**Films that contain oxygen: band gap, surface energy, mean nearest-neighbour distance and work function**

The band gap, surface energy, mean nearest-neighbour distance and work function given here for 11 films that contain oxygen were obtained by calculation, using PBEsol as implemented in VASP 6.6.1.

```
crystal	crystal structure	film	band gap (eV)	surface energy (J/m²)	mean nearest-neighbour distance (Å)	work function (eV)
CrO2(100)	P4_2/mnm	4.4 Å	0.00	1.1	1.780	5.78
CoCuO4(100)	Cmmm	6.0 Å	0.00	0.9	1.804	7.58
TiNbO4(010)	Cmmm	6.8 Å	0.00	0.6	1.909	4.19
RuO2(100)	rutile	8.9 Å	0.00	1.7	1.911	5.65
V2CO(11-20)	R-3m	8.8 Å	0.00	2.5	1.973	4.01
InAuO2(10-10)	R-3m	3.8 Å	0.00	1.2	2.014	5.65
TiOF(0001)	R-3m	11.5 Å	0.00	0.2	2.087	4.04
VCuTeO(100)	P4/nmm	3.6 Å	0.00	0.4	2.163	3.92
Pr2O3(0001)	P-3m1	5.9 Å	0.00	0.8	2.341	3.21
Gd2BiO2(101)	I4/mmm	3.7 Å	0.00	0.9	2.361	3.44
Mg4Sb2O(001)	I4/mmm	21.6 Å	0.00	0.5	2.396	4.28
```

Mg4Sb2O(001) has the largest mean nearest-neighbour distance in this set, 2.396 Å, while CrO2(100) has the smallest, 1.780 Å. The work function and the mean nearest-neighbour distance tend to run in opposite directions here: a larger work function usually comes with a smaller mean nearest-neighbour distance. Mg4Sb2O(001) and V2CO(11-20) go against this tendency. The work function of Mg4Sb2O(001) (4.28 eV) is larger than that of V2CO(11-20) (4.01 eV), yet its mean nearest-neighbour distance (2.396 Å) is larger than the mean nearest-neighbour distance of V2CO(11-20) (1.973 Å).